PBEsol calculations in VASP 6.6.1 give the ionisation energy and minimum direct gap of the 13 films with (100) faces listed here.

```
crystal             crystal structure                     film  ionisation energy (eV)  minimum direct gap (eV)
Ca2Mg10Zn3O15(100)                  –  13 Å, Ca at the surface                    2.97                     0.58
RbTlO(100)                     P4/nmm                   10.2 Å                    3.46                     1.28
BaCu2S2(100)                   I4/mmm                    7.7 Å                    3.78                     0.49
SiGe(100)                        Pmma          7.9 Å, H-capped                    4.57                     1.19
Si5Ge(100)                      I-4m2          7.8 Å, H-capped                    4.67                     1.08
ScAlAsP(100)                   Pmn2_1                    6.1 Å                    4.75                     0.86
Mg2CdO3(100)                     C2/m                    6.6 Å                    4.76                     1.94
Ga3AsP2(100)                     Imm2                    7.8 Å                    5.22                     1.25
MgZn2Te3(100)                       –  11 Å, Te at the surface                    5.37                     1.95
Sr2HfTiO6(100)                   I4/m                    5.6 Å                    5.39                     3.59
Al2InP3(100)                    I-4m2                    7.9 Å                    5.50                     1.67
GaAlN2(100)                    Pca2_1                   13.6 Å                    5.74                     2.33
TiO2(100)                        Pbcn                    4.5 Å                    7.90                     3.12
```

The highest ionisation energy in the table belongs to TiO2(100), 7.90 eV, the lowest to Ca2Mg10Zn3O15(100), 2.97 eV. Minimum direct gap and ionisation energy tend to rise together, with a larger minimum direct gap mostly paired with a higher ionisation energy. Exceptions exist. For RbTlO(100), the minimum direct gap is 1.28 eV and the ionisation energy 3.46 eV, for ScAlAsP(100) they are 0.86 eV and 4.75 eV, so the minimum direct gap of RbTlO(100) is larger while its ionisation energy is lower.